## Volume per atom and Young's modulus of crystals of space group Pmm2

Below you will find 7 crystals of space group Pmm2 with their volume per atom and Young's modulus, all of them computed with PET-OMat-S in UPET.

| crystal | volume per atom (Å³) | Young's modulus (GPa) |
|---|---|---|
| MnFe2Pd7Pt2 | 14.835 | 172.59 |
| Al2GaInAsP3 | 22.805 | 100.71 |
| Fe3CoNi7Pd | 11.412 | 223.96 |
| ZrNb2MoO8 | 10.840 | 276.89 |
| FeAg3 | 16.539 | 89.43 |
| CoCuAgSn | 15.406 | 88.10 |
| Sc5In3N8 | 12.090 | 277.33 |

The volume per atom and the Young's modulus mostly move in opposite directions here: when the volume per atom is larger, the Young's modulus tends to be lower. Al2GaInAsP3 and CoCuAgSn go against this. The volume per atom of Al2GaInAsP3 is larger (22.805 Å³ against 15.406 Å³), but its Young's modulus is higher than that of CoCuAgSn (100.71 GPa against 88.10 GPa). Of all the crystals here, Sc5In3N8 has the highest Young's modulus (277.33 GPa), while CoCuAgSn has the lowest (88.10 GPa).